**Table of mean nearest-neighbour distance, density and degree of spin polarisation near the Fermi level, crystals of two elements**

Set: 15 crystals of two elements. Quantities: mean nearest-neighbour distance, density and degree of spin polarisation near the Fermi level. Source: r2SCAN+rVV10 calculations in VASP 6.6.1.

| crystal | structure | mean nearest-neighbour distance (Å) | density (g/cm³) | degree of spin polarisation (%) |
|---|---|---|---|---|
| NiO2 | rutile | 1.8401 | 5.78 | 61.7 |
| AlCo | WC type | 2.4524 | 5.97 | 41.0 |
| VPt3 | Cu3Au type | 2.7523 | 17.92 | 64.0 |
| PrB6 | Pm-3m | 1.8405 | 4.89 | 94.8 |
| VPb3 | Pm-3n | 3.0679 | 10.55 | 7.2 |
| CrSi2 | fluorite | 2.4581 | 3.93 | 0.1 |
| CuO2 | Fmmm | 1.8015 | 4.44 | 96.4 |
| Fe3Pt | Cu3Au type | 2.6406 | 11.56 | 74.7 |
| TaCo | WC type | 2.6421 | 13.73 | 25.9 |
| VTe2 | P6_3mc | 2.7175 | 6.42 | 75.0 |
| TiCu7 | Fm-3m | 2.5789 | 8.43 | 57.6 |
| GaNi3 | Cu3Au type | 2.4963 | 9.28 | 62.2 |
| ZnNi3 | Cu3Au type | 2.4924 | 9.16 | 57.7 |
| MnTe2 | P6_3mc | 2.7116 | 6.42 | 65.0 |
| MnRh | CsCl type | 2.6125 | 9.55 | 67.5 |

The degree of spin polarisation near the Fermi level is highest for CuO2 and lowest for CrSi2. The two values are 96.4 % and 0.1 %. Plotted against the mean nearest-neighbour distance, the degree of spin polarisation near the Fermi level shows no clear pattern. The mean nearest-neighbour distance hardly separates AlCo (2.4524 Å) from CrSi2 (2.4581 Å). The degree of spin polarisation near the Fermi level does, at 41.0 % and 0.1 %.